## Computed values: effective hole mass, effective electron mass and band gap of crystals that contain sodium

Calculations with LAK in VASP gave the effective hole mass, effective electron mass and band gap of 9 crystals that contain sodium. These values are collected in the table. Relaxation of the structures was done first, with r2SCAN. The mean atomic mass was worked out from the formula. The calculations did not produce it.

| crystal | hole mass (mₑ) | mean atomic mass (u) | electron mass (mₑ) | band gap (eV) |
|---|---|---|---|---|
| Na2MgSiO4 (C222_1) | 3.21 | 20.3 | 0.5 | 4.41 |
| NaLaZr2O6 (Pmma) | 1.88 | 44.0 | 0.8 | 4.35 |
| NaBrO3 (R3m) | 0.98 | 30.2 | 0.6 | 4.03 |
| NaZnBO3 (C2/c) | 1.41 | 24.5 | 0.5 | 3.91 |
| K2Na2H4SeS3 (Cm) | 0.99 | 25.3 | 0.4 | 3.61 |
| NaCdBO3 (C2/c) | 1.63 | 32.4 | 0.4 | 2.82 |
| Na2AgSbBr6 (Fm-3m) | 0.33 | 75.5 | 0.3 | 1.23 |
| Na2Mg2SbP (Cm) | 0.43 | 41.2 | 0.2 | 1.13 |
| NaBiO3 (R3c) | 7.26 | 56.0 | 0.7 | 0.81 |

In most pairs of crystals, the one with the larger effective electron mass also has the larger effective hole mass. NaBrO3 and NaCdBO3 break the tendency. With 0.6 mₑ, the effective electron mass of NaBrO3 is larger than the 0.4 mₑ of NaCdBO3. Its effective hole mass, 0.98 mₑ, is smaller than the 1.63 mₑ of NaCdBO3. For NaBiO3, the effective hole mass is 7.26 mₑ. No other crystal here reaches that. At the other end stands Na2AgSbBr6, with 0.33 mₑ.